## Computed band gap and formation energy for crystals of space group P31m

Using GPAW 26.7.0, PBEsol calculations were carried out for 13 crystals of space group P31m. The table holds their calculated band gap and formation energy.

```
crystal        band gap (eV)  formation energy (eV/atom)
PdBi2                   0.00                       -0.23
Cd3Hg3Te2SeS3           0.00                       -0.32
W5MoSi3C3               0.00                       -0.07
Pd3TeSe5                0.00                       -0.34
Y3Ti5CdSi6              0.00                       -0.40
In6SbAs5                0.00                       -0.17
SiGe6Sn5                0.00                        0.05
ScAl2Ga3As6             0.84                       -0.39
Zn6Te5S                 1.07                       -0.45
Li3Al2GaO6              1.22                       -2.25
Al5InAs6                1.46                       -0.39
AlGa5N6                 2.12                       -0.68
B6PN5                   3.39                       -0.87
```

In general, the formation energy was lower where the band gap was larger. An exception appeared between Al5InAs6 and Zn6Te5S. The band gap was 1.46 eV for Al5InAs6 and 1.07 eV for Zn6Te5S, but the formation energy was -0.39 eV/atom and -0.45 eV/atom, so the formation energy of Al5InAs6 was higher. Likewise, AlGa5N6 showed the larger band gap (2.12 eV, compared with 1.22 eV for Li3Al2GaO6), while its formation energy was higher (-0.68 eV/atom, compared with -2.25 eV/atom).